### Table of mean nearest-neighbour distance and band gap for films that contain indium

The unnamed code was used with r2SCAN+D3(BJ)-ATM for all entries. The table holds mean nearest-neighbour distance and band gap. It covers 13 films that contain indium.

| crystal | crystal structure | film | mean nearest-neighbour distance (Å) | band gap (eV) |
|---|---|---|---|---|
| YScInN3(010) | Imm2 | 9.5 Å | 2.27 | 1.6 |
| In4AsP3(11-20) | P3m1 | 10.5 Å | 2.54 | 1.5 |
| In4CdSb4S(11-20) | R3m | 4.5 Å | 2.68 | 1.5 |
| Sc3InN4(110) | P4/mmm | 9.1 Å | 2.20 | 1.4 |
| InAgSe2(110) | I-42d | 10.7 Å | 2.57 | 1.3 |
| Ga2InAs3(100) | Imm2 | 8.2 Å | 2.46 | 1.3 |
| AlInSbAs(11-20) | P3m1 | 10.9 Å | 2.54 | 1.3 |
| Al3InBAs5(11-20) | R3m | 7.9 Å | 2.34 | 1.2 |
| GaInSb2(100) | Pmn2_1 | 8.9 Å | 2.69 | 0.9 |
| GaIn4P5(11-20) | R3m | 6.1 Å | 2.47 | 0.9 |
| YSc4InN6(110) | – | 9 Å, In at the surface | 2.23 | 0.9 |
| InN(10-10) | wurtzite | 9.2 Å | 2.09 | 0.5 |
| MgAl2In3(10-10) | – | 10 Å, Al at the surface | 2.79 | 0.0 |

YScInN3(010) has the largest band gap in the table, at 1.6 eV. MgAl2In3(10-10) has the smallest, at 0.0 eV. There is no clear trend between the band gap and the mean nearest-neighbour distance. High and low values are mixed.